## Product of resistivity and mean free path and density for crystals that contain copper

7 crystals that contain copper, each with its product of resistivity and mean free path and density. The numbers come from my PBE calculations in VASP.

| crystal | structure | resistivity × mean free path (×10⁻¹⁶ Ω m²) | density (g/cm³) |
|---|---|---|---|
| NiCu2Pt | Pmm2 | 8.365 | 12.42 |
| CuPd | P4/nmm | 8.610 | 10.32 |
| InCuAuSn | P3m1 | 10.326 | 9.66 |
| CuAgSn2 | P-3m1 | 10.285 | 7.84 |
| ScInCu2 | Heusler | 13.354 | 7.17 |
| TiCu | Pmma | 9.041 | 6.43 |
| Al3CuAg | R3m | 10.674 | 5.32 |

The density and the product of resistivity and mean free path tend to move in opposite directions here. Compare InCuAuSn and TiCu. The density of InCuAuSn is higher (9.66 g/cm³ against 6.43 g/cm³), but its product of resistivity and mean free path, 10.326 ×10⁻¹⁶ Ω m², is larger than that of TiCu, 9.041 ×10⁻¹⁶ Ω m². Of all entries, NiCu2Pt has the highest density (12.42 g/cm³) and Al3CuAg the lowest (5.32 g/cm³).

PBE usually gives volumes slightly larger than measured, and so densities slightly too low.